### Computed mean nearest-neighbour distance and electron affinity for a set of films that contain antimony

The table below collects the mean nearest-neighbour distance and electron affinity of 9 films that contain antimony, all of which were calculated with PBE in VASP.

```
crystal             crystal structure                     film  mean nearest-neighbour distance (Å)  electron affinity (eV)
AlSb(110)                 zinc blende                    6.6 Å                                2.692                   4.865
InSbTe3(010)                       Cc                   12.2 Å                                2.813                   4.209
Na2ZnSnSb2(100)                     –   9 Å, Sn at the surface                                2.936                   3.416
Al3B3SbN5(11-20)                    –   9 Å, Sb at the surface                                1.668                   3.639
Al2GaIn2Sb5(11-20)                R3m                    4.5 Å                                2.704                   3.780
Ga2InSb2As(11-20)                P3m1                    6.6 Å                                2.622                   4.425
CdSb4(010)                     P2_1/c                   12.1 Å                                2.866                   4.330
InSb(110)                           –   9 Å, Sb at the surface                                2.857                   3.858
Ga5Sb2As3(110)                      –  10 Å, Sb at the surface                                2.496                   4.101
```

Of all the crystals listed, Na2ZnSnSb2(100) shows the largest mean nearest-neighbour distance (2.936 Å), while the smallest mean nearest-neighbour distance belongs to Al3B3SbN5(11-20) (1.668 Å). The mean nearest-neighbour distance offers little guidance as to the electron affinity here, since the two show no clear connection across the table. AlSb(110) and Al2GaIn2Sb5(11-20) share almost the same mean nearest-neighbour distance (2.692 Å as against 2.704 Å), and yet the electron affinity of AlSb(110), 4.865 eV, stands clearly apart from the 3.780 eV of Al2GaIn2Sb5(11-20).